We consider here 11 films with (010) faces, whose minimum direct gap, electron affinity and ionisation energy were computed with rSCAN in GPAW 26.7.0 and are listed in the table that follows. The calculations start from structures that had been relaxed with PBEsol.

| crystal | crystal structure | film | minimum direct gap (eV) | electron affinity (eV) | ionisation energy (eV) |
|---|---|---|---|---|---|
| YGa2InN4(010) | – | 12 Å, Y at the surface | 0.93 | 2.204 | 3.1 |
| ScGa2InN4(010) | – | 12 Å, Sc at the surface | 1.29 | 2.394 | 3.7 |
| Si3GeC2(010) | Cc | 10.1 Å | 0.78 | 4.870 | 5.0 |
| CuAsS(010) | Pnma | 5.6 Å | 1.08 | 4.058 | 5.1 |
| Ga4Sb2AsP(010) | Cm | 6.2 Å | 0.58 | 4.857 | 5.1 |
| AlGa3SbAs3(010) | Cm | 8.2 Å | 1.60 | 4.088 | 5.2 |
| GaInN2(010) | – | 12 Å, In at the surface | 0.84 | 4.518 | 5.4 |
| Al2GaAsP2(010) | Imm2 | 17.6 Å | 1.91 | 4.361 | 5.6 |
| Al4AsP3(010) | Cm | 5.9 Å | 0.55 | 5.225 | 5.8 |
| GaInS3(010) | Cc | 13.3 Å | 1.92 | 4.346 | 6.3 |
| BaCl2(010) | Pnma | 7.0 Å | 5.87 | 1.563 | 7.4 |

The minimum direct gap ranges from 0.55 eV for Al4AsP3(010) to 5.87 eV for BaCl2(010). On the whole, crystals with a larger minimum direct gap have a smaller electron affinity, though the tendency is not without exceptions. Compare Al2GaAsP2(010) with YGa2InN4(010). With 1.91 eV against 0.93 eV, Al2GaAsP2(010) has a larger minimum direct gap, yet its electron affinity of 4.361 eV is larger than the 2.204 eV of YGa2InN4(010). Another case of this kind concerns GaInS3(010) and ScGa2InN4(010). Although the minimum direct gap of GaInS3(010) is larger (1.92 eV, as opposed to 1.29 eV for ScGa2InN4(010)), its electron affinity is larger, namely 4.346 eV against 2.394 eV.